### Computed outward shift of the neighbours, defect formation energy and maximum shift of a host atom of point defects in crystals that contain silicon

We calculated the outward shift of the neighbours, defect formation energy and maximum shift of a host atom of 11 point defects in crystals that contain silicon with PBEsol. The runs were done in GPAW. The table below collects the results.

<table>
<tr><th>crystal</th><th>crystal structure</th><th>defect</th><th>mean outward shift of neighbours (Å)</th><th>defect formation energy (eV)</th><th>max. shift of a host atom (Å)</th></tr>
<tr><td>Mg2SiGeO6</td><td>R3</td><td>O vacancy (site 2 of 2), cell of 39 atoms</td><td>−0.016</td><td>5.92</td><td>0.217</td></tr>
<tr><td>SiGe5N8</td><td>I-4</td><td>N vacancy (next to 2 Ge and 1 Si), cell of 27 atoms</td><td>−0.064</td><td>3.28</td><td>0.196</td></tr>
<tr><td>Si3Sn</td><td>P-3m1</td><td>Si-on-Sn antisite, cell of 32 atoms</td><td>−0.158</td><td>−0.57</td><td>0.188</td></tr>
<tr><td>Si3SnO8</td><td>Cmmm</td><td>O vacancy (next to 1 O, 2 Si and 1 Sn), cell of 23 atoms</td><td>−0.212</td><td>3.94</td><td>0.776</td></tr>
<tr><td>Si2Ge3C</td><td>Cm</td><td>C vacancy (next to 1 Ge and 3 Si), cell of 35 atoms</td><td>−0.175</td><td>−0.79</td><td>1.272</td></tr>
<tr><td>CaSi2</td><td>CdI2 type</td><td>Si vacancy, cell of 26 atoms</td><td>−0.478</td><td>0.45</td><td>0.488</td></tr>
<tr><td>Si3Ge</td><td>C2/m</td><td>Si vacancy (next to 2 Ge and 2 Si), cell of 31 atoms</td><td>−0.330</td><td>3.10</td><td>0.376</td></tr>
<tr><td>SiGeO4</td><td>Cmmm</td><td>Si vacancy, cell of 23 atoms</td><td>0.116</td><td>14.29</td><td>0.182</td></tr>
<tr><td>Si14GeC</td><td>P3m1</td><td>Si vacancy (site 2 of 14), cell of 47 atoms</td><td>−0.411</td><td>2.79</td><td>0.671</td></tr>
<tr><td>Si2GeC</td><td>P6_3mc</td><td>Si-on-C antisite, cell of 32 atoms</td><td>0.268</td><td>−0.26</td><td>0.386</td></tr>
<tr><td>Ti2SiGe</td><td>Pmmm</td><td>Ge-on-Si antisite, cell of 32 atoms</td><td>0.025</td><td>0.08</td><td>0.053</td></tr>
</table>

The table gives no clear link between the defect formation energy and the maximum shift of a host atom. Averaged over the 3 crystals that contain oxygen, the defect formation energy is 8.05 eV. The other crystals give a mean of 1.01 eV. The defect formation energy spans from −0.79 eV for the C vacancy in Si2Ge3C to 14.29 eV for the Si vacancy in SiGeO4.